### Calculated work function, mean nearest-neighbour distance and surface energy for films with (100) faces

We consider 11 films with (100) faces. Their work function, mean nearest-neighbour distance and surface energy were calculated with GPAW at the PBE level and are listed below.

```
crystal       crystal structure    film  work function (eV)  mean nearest-neighbour distance (Å)  surface energy (J/m²)
WMo(100)                   Cmmm   7.9 Å                 4.0                                2.664                   3.68
TiTaSi2(100)               Immm   3.6 Å                 3.7                                2.557                   2.03
RuAs2(100)                 Pnnm   5.5 Å                 4.7                                2.376                   1.92
HfSi(100)             NiAs type   9.4 Å                 4.4                                2.658                   1.66
RuSe2(100)                 Pnnm  12.3 Å                 4.7                                2.424                   1.45
LuZrSb(100)              I4/mmm   8.5 Å                 3.7                                3.045                   1.29
Mn2GaSi(100)             Pmn2_1   5.8 Å                 4.5                                2.446                   1.27
CoNiGe2(100)             Pmn2_1   3.4 Å                 4.5                                2.315                   1.27
CoPtGe2(100)             Pmn2_1   3.6 Å                 4.7                                2.431                   1.09
Li2Ag5(100)                C2/m  14.6 Å                 3.9                                2.806                   0.73
Li2Mg(100)                 Cmcm   9.8 Å                 3.5                                2.860                   0.59
```

- The mean nearest-neighbour distance and the work function tend to move in opposite directions: where the mean nearest-neighbour distance is larger, the work function is usually smaller.
- Not every pair follows this pattern. For CoPtGe2(100) the mean nearest-neighbour distance is 2.431 Å and for CoNiGe2(100) it is 2.315 Å, so CoPtGe2(100) has the larger mean nearest-neighbour distance, yet the work function of CoPtGe2(100), 4.7 eV, is larger than the 4.5 eV of CoNiGe2(100).
- LuZrSb(100) shows the largest mean nearest-neighbour distance in the table (3.045 Å), while the smallest belongs to CoNiGe2(100) (2.315 Å).